We calculated the mean nearest-neighbour distance, band gap and density of 9 crystals of space group Pnnm with r2SCAN+rVV10, running the calculations in the unnamed code. The table gathers the results.

```
crystal,mean nearest-neighbour distance (Å),band gap (eV),density (g/cm³)
InS,2.5210,1.41,5.16
Bi2SO2,2.3966,1.17,9.09
InSe,2.6440,0.90,6.12
RuP2,2.2731,0.63,6.23
MgNb2S4,2.4820,0.62,4.49
RuAs2,2.4497,0.57,8.31
RuSb2,2.6347,0.16,8.97
Co2C,1.8770,0.00,8.16
NiSb2,2.5283,0.00,8.02
```

For mean nearest-neighbour distance, the table runs from 1.8770 Å for Co2C up to 2.6440 Å for InSe. Knowing the density of a crystal in this table tells you little about its mean nearest-neighbour distance. In RuP2 2.2731 Å, RuAs2 2.4497 Å, RuSb2 2.6347 Å, a single element is replaced by the next one down its group each time, and the mean nearest-neighbour distance goes up with each replacement. For RuAs2, the density is 8.31 g/cm³ and the mean nearest-neighbour distance is 2.4497 Å. For Co2C, the density is 8.16 g/cm³, close to that of RuAs2, but the mean nearest-neighbour distance is 1.8770 Å.